The defect formation energy and maximum gap near the Fermi level of 7 point defects in crystals that contain nitrogen in this table come from HSE06 calculations in the unnamed plane-wave code.

\begin{tabular}{lrrrr}
\hline
crystal & crystal structure & defect & defect formation energy (eV) & max. gap near the Fermi level (eV) \\
\hline
SiGe4SnN8 & I-4 & Ge vacancy, cell of 27 atoms & 8.3 & 1.5 \\
LiH3C3N3ClO3 & R3m & O vacancy, cell of 27 atoms & 4.3 & 4.9 \\
HC2N3 & Cmc2\_1 & H vacancy, cell of 47 atoms & 2.4 & 3.6 \\
BaCuN & C2/c & N vacancy (site 2 of 2), cell of 35 atoms & 1.8 & 0.6 \\
PdN2O6 & – & O vacancy (site 1 of 3), sheet, cell of 35 atoms & 0.7 & 3.7 \\
SrN6 & Fddd & N vacancy (2-fold site), cell of 55 atoms & 0.5 & 3.6 \\
ZnN6 & C2 & N vacancy (site 8 of 8), cell of 41 atoms & 0.3 & 2.4 \\
\hline
\end{tabular}

No clear trend links the defect formation energy to the maximum gap near the Fermi level in these crystals. The O vacancy in LiH3C3N3ClO3 has the largest maximum gap near the Fermi level in the table, 4.9 eV, and the N vacancy in BaCuN the smallest, 0.6 eV. Energies are given for neutral defects, taking the pure elements as the source and sink of atoms.